**Change in volume per atom, maximum atomic spin moment, distance to the site's neighbours and maximum gap near the Fermi level of point defects in crystals that contain fluorine**

This table gives calculated values of change in volume per atom, maximum atomic spin moment, distance to the site's neighbours and maximum gap near the Fermi level for 10 point defects in crystals that contain fluorine. The calculations were done with PBE in the unnamed code.

| crystal | crystal structure | defect | change in volume (%) | max. spin moment of an atom (μB) | mean distance to neighbours (Å) | max. gap near the Fermi level (eV) |
|---|---|---|---|---|---|---|
| CaMnF4 | I4/mcm | Ba-doped, cell of 24 atoms | 8.109 | 4.1 | 2.66 | 2.22 |
| Cs2Tl2Cl3F3 | R3m | Si-doped, cell of 30 atoms | 3.499 | 0.2 | 2.14 | 1.38 |
| BeF2 | P3_121 | 5.56% Li | 2.620 | 0.2 | 1.81 | 8.02 |
| AgHF2 | R-3m | S-doped, cell of 32 atoms | 2.456 | 0.1 | 1.75 | 1.31 |
| CdSnF6 | R-3 | Bi-doped, +3% biaxial strain in the (0001) plane, cell of 32 atoms | 1.556 | 0.1 | 2.16 | 2.52 |
| Cs2YAgF6 | Fm-3m | Cd-doped, cell of 40 atoms | 1.436 | 0.3 | 2.55 | 2.24 |
| Cs3AlF6 | Fm-3m | O-doped, cell of 40 atoms | 0.485 | 0.7 | 1.88 | 4.57 |
| ZrZnF6 | Fm-3m | 4.17% O | 0.375 | 0.8 | 2.03 | 5.23 |
| BaIF | P4/nmm | Te-doped, cell of 24 atoms | 0.094 | 0.6 | 4.05 | 3.06 |
| ZrSeF2 | P4/mmm | Nb-doped, cell of 32 atoms | -0.678 | 0.5 | 2.10 | 0.31 |

In this table, the maximum gap near the Fermi level and the maximum atomic spin moment show no clear relation to each other.